Calculations with vdW-DF-cx in SIESTA 5.4.2 give the electron affinity, band gap and ionisation energy of the 15 films that contain oxygen listed in the table below. The structures used here are not relaxed with the present method but had been relaxed earlier with PBEsol.

```
crystal           crystal structure    film  electron affinity (eV)  band gap (eV)  ionisation energy (eV)
Ba2ZrO4(001)                 I4/mmm  20.2 Å                     0.4          2.925                     3.3
ZrO2(010)                    P2_1/c   5.2 Å                     1.3          2.404                     3.7
La2Si3N4O3(100)             P-42_1m   3.9 Å                     1.6          2.786                     4.4
LiLa2TaO6(010)               P2_1/c   5.8 Å                     1.5          3.594                     5.1
InAgO2(11-20)                  R-3m   9.9 Å                     4.6          0.488                     5.1
La2O3(001)                    P-3m1  18.1 Å                     1.5          3.920                     5.4
ZrHfO4(110)                  I4_1/a   3.6 Å                     2.4          3.644                     6.0
NaNiO2(100)                    C2/m   5.0 Å                     6.1          0.231                     6.3
CdSnO3(0001)                    R-3  20.0 Å                     5.0          1.348                     6.3
TaVO5(010)                   P2_1/m   7.4 Å                     4.8          1.649                     6.4
Ge2N2O(110)                  Cmc2_1   9.8 Å                     4.6          1.960                     6.5
Li2NbBiO6(11-20)                R-3   7.8 Å                     6.0          0.938                     7.0
HfO2(100)                    Pca2_1  10.4 Å                     2.9          4.138                     7.1
ZrGeO4(001)                  I4_1/a   5.3 Å                     3.6          3.705                     7.3
NbAlO4(100)                    C2/m  11.6 Å                     4.4          3.256                     7.7
```

Crystals with a larger electron affinity tend to have a smaller band gap, though the rule is not without exceptions. One departure from the rule is found in HfO2(100), whose electron affinity of 2.9 eV is larger than the 0.4 eV of Ba2ZrO4(001), while its band gap of 4.138 eV is larger than the 2.925 eV of Ba2ZrO4(001). The comparison of ZrGeO4(001) with ZrO2(010) likewise runs against the trend. The electron affinity of ZrGeO4(001) is larger (3.6 eV versus 1.3 eV), but its band gap of 3.705 eV is larger than the 2.404 eV of ZrO2(010). The largest band gap in the table belongs to HfO2(100) (4.138 eV), the smallest to NaNiO2(100) (0.231 eV). It is useful to split the table. The 3 crystals that contain lanthanum average 3.433 eV in band gap, while the others average 2.224 eV.